We calculated the volume per atom, bulk modulus, Poisson's ratio and Young's modulus of 12 crystals that contain zirconium with PET-OMat-S+D3(BJ), using UPET, and collect the results in the table below.

```json
[
  {"crystal": "Zr4HfPtS12", "structure": "C2/m", "volume per atom (Å³)": 21.274, "bulk modulus (GPa)": 40, "Poisson's ratio": 0.27, "Young's modulus (GPa)": 54.80},
  {"crystal": "ZrSiC2", "structure": "P3m1", "volume per atom (Å³)": 13.179, "bulk modulus (GPa)": 160, "Poisson's ratio": 0.38, "Young's modulus (GPa)": 115.29},
  {"crystal": "ZrHf3Se8", "structure": "P-3m1", "volume per atom (Å³)": 24.294, "bulk modulus (GPa)": 40, "Poisson's ratio": 0.21, "Young's modulus (GPa)": 69.86},
  {"crystal": "ZrSn3S8", "structure": "P2/m", "volume per atom (Å³)": 22.476, "bulk modulus (GPa)": 39, "Poisson's ratio": 0.25, "Young's modulus (GPa)": 56.77},
  {"crystal": "ZrHfS4", "structure": "P-3m1", "volume per atom (Å³)": 21.656, "bulk modulus (GPa)": 42, "Poisson's ratio": 0.22, "Young's modulus (GPa)": 69.36},
  {"crystal": "ZrHfS4", "structure": "C2/m", "volume per atom (Å³)": 21.661, "bulk modulus (GPa)": 42, "Poisson's ratio": 0.22, "Young's modulus (GPa)": 69.13},
  {"crystal": "Zr2PtS6", "structure": "P-31m", "volume per atom (Å³)": 20.913, "bulk modulus (GPa)": 35, "Poisson's ratio": 0.31, "Young's modulus (GPa)": 39.86},
  {"crystal": "ZrSn4S10", "structure": "P-3m1", "volume per atom (Å³)": 22.447, "bulk modulus (GPa)": 39, "Poisson's ratio": 0.24, "Young's modulus (GPa)": 60.15},
  {"crystal": "Cs4ZrHfBr12", "structure": "R-3m", "volume per atom (Å³)": 35.810, "bulk modulus (GPa)": 14, "Poisson's ratio": 0.31, "Young's modulus (GPa)": 15.40},
  {"crystal": "ZrHf2TiS8", "structure": "P2/m", "volume per atom (Å³)": 20.823, "bulk modulus (GPa)": 45, "Poisson's ratio": 0.23, "Young's modulus (GPa)": 72.74},
  {"crystal": "ZrPI", "structure": "P3m1", "volume per atom (Å³)": 26.671, "bulk modulus (GPa)": 28, "Poisson's ratio": 0.22, "Young's modulus (GPa)": 46.69},
  {"crystal": "Zr3Si3N8", "structure": "R-3m", "volume per atom (Å³)": 10.872, "bulk modulus (GPa)": 219, "Poisson's ratio": 0.37, "Young's modulus (GPa)": 174.15}
]
```

Values of the volume per atom span the interval between 10.872 Å³, found for Zr3Si3N8, and 35.810 Å³, found for Cs4ZrHfBr12. A larger volume per atom is, for most of the crystals, accompanied by a lower bulk modulus. For ZrHf3Se8 and Zr2PtS6 the trend is reversed: ZrHf3Se8 has the larger volume per atom of the two (24.294 Å³ against 20.913 Å³), while its bulk modulus is higher (40 GPa against 35 GPa).